**Calculated mean nearest-neighbour distance, maximum atomic spin moment and density of crystals of space group Amm2**

The table below lists the mean nearest-neighbour distance, maximum atomic spin moment and density of 12 crystals of space group Amm2, calculated with PBEsol in VASP. The column for mean atomic mass needs no calculation, since it follows from the chemical formula.

| crystal | mean nearest-neighbour distance (Å) | max. spin moment of an atom (μB) | density (g/cm³) | mean atomic mass (u) |
|---|---|---|---|---|
| Co9Cu5 | 2.4373 | 1.6 | 9.4 | 60.58 |
| TaV2Mn3Sn2 | 2.5684 | 1.8 | 9.7 | 85.63 |
| AlFe3Ni3Sb | 2.4684 | 2.0 | 8.5 | 61.54 |
| MnFe11Pd2Pt2 | 2.5345 | 3.2 | 10.6 | 79.51 |
| GaFe4Os2Sn | 2.5202 | 2.2 | 12.4 | 99.03 |
| Co3Cu3Sn2 | 2.5368 | 0.9 | 9.7 | 75.61 |
| Co3Cu3Bi2 | 2.5091 | 1.4 | 11.1 | 98.17 |
| Mn2FeCo3P3 | 2.2209 | 2.7 | 7.5 | 48.38 |
| MnFeNi3Pd3 | 2.5486 | 3.6 | 10.1 | 75.77 |
| Zr2HfVS8 | 2.4021 | 1.2 | 4.1 | 55.70 |
| Co3Pd2PtSi3 | 2.3261 | 0.5 | 10.1 | 74.33 |
| Zr2HfVO8 | 2.0023 | 1.0 | 7.1 | 44.99 |

As a rule, though with some exceptions, the crystals with the higher mean atomic masses also have the larger mean nearest-neighbour distances. GaFe4Os2Sn goes against this trend. Its mean atomic mass is higher than that of MnFeNi3Pd3, 99.03 u against 75.77 u. Yet its mean nearest-neighbour distance is smaller, 2.5202 Å against 2.5486 Å. A further case of this kind is Co3Cu3Bi2 compared with Co3Cu3Sn2. Although Co3Cu3Bi2 has the higher mean atomic mass of the two, at 98.17 u against 75.61 u, its mean nearest-neighbour distance is smaller, at 2.5091 Å against 2.5368 Å. The mean nearest-neighbour distance is largest for TaV2Mn3Sn2 and smallest for Zr2HfVO8, with values of 2.5684 Å and 2.0023 Å.